Table of maximum atomic spin moment and gap between filled and empty levels for point defects in crystals that contain titanium

Calculated maximum atomic spin moment and gap between filled and empty levels of 10 point defects in crystals that contain titanium (PBE+U, SIESTA 5.4.2). Before these calculations, each structure was relaxed with PBEsol.

```
crystal     crystal structure                                     defect  max. spin moment of an atom (μB)  gap between filled and empty levels (eV)
BaSrTi2O6                I4mm                  N-doped, cell of 30 atoms                              0.63                                       0.0
Ba2SrTi3O9               Amm2  O vacancy (site 1 of 6), cell of 29 atoms                              0.33                                       0.0
HfTiO4               P2_12_12               Hf vacancy, cell of 23 atoms                              0.63                                       0.0
SrCaTi2O6                Cmcm                                   12.5% Fe                              3.52                                       0.0
ZrHf2TiO8               P-42m                 Ta-doped, cell of 48 atoms                              0.51                                       0.2
BaTiO3                   P4mm           H interstitial, cell of 41 atoms                              0.39                                       0.4
TiO2                 P4_2/mnm                  N-doped, cell of 24 atoms                              0.64                                       0.6
MgTi2P2O10             P2_1/c                P vacancy, cell of 29 atoms                              0.45                                       0.8
TiSi2O6                  C222                 Ta-doped, cell of 36 atoms                              0.80                                       1.0
LuScTi2O7                  C2                                    16.7% V                              0.91                                       1.5
```

Across the table, maximum atomic spin moment and gap between filled and empty levels vary without a clear relation. The mean gap between filled and empty levels is 0.0 eV among the 3 crystals that contain strontium and 0.6 eV among the others.